### Values of lattice parameter a and band gap across crystals of the CdI2 type

For 9 crystals of the CdI2 type, the lattice parameter a and band gap were calculated with SCAN+rVV10 using VASP and are given below. The column of mean atomic mass is derived from the formula alone.

| crystal | mean atomic mass (u) | a (Å) | band gap (eV) |
|---|---|---|---|
| CrTe2 | 102.4 | 3.812 | 0.00 |
| VTe2 | 102.0 | 3.690 | 0.00 |
| SnS2 | 60.9 | 3.661 | 1.72 |
| PtS2 | 86.4 | 3.530 | 1.07 |
| CoCl2 | 43.3 | 3.528 | 1.91 |
| Te2C | 89.1 | 3.322 | 0.00 |
| PtO2 | 75.7 | 3.117 | 1.74 |
| PdO2 | 46.1 | 3.048 | 1.23 |
| NiO2 | 30.2 | 2.773 | 1.43 |

Crystals with a higher mean atomic mass tend to have a larger lattice parameter a as well. The trend does not hold for Te2C and SnS2. Although the mean atomic mass of Te2C is higher (89.1 u versus 60.9 u), its lattice parameter a, 3.322 Å, is smaller than that of SnS2, 3.661 Å. A further exception is PtO2: its mean atomic mass is higher than that of CoCl2 (75.7 u against 43.3 u), yet its lattice parameter a is smaller (3.117 Å against 3.528 Å).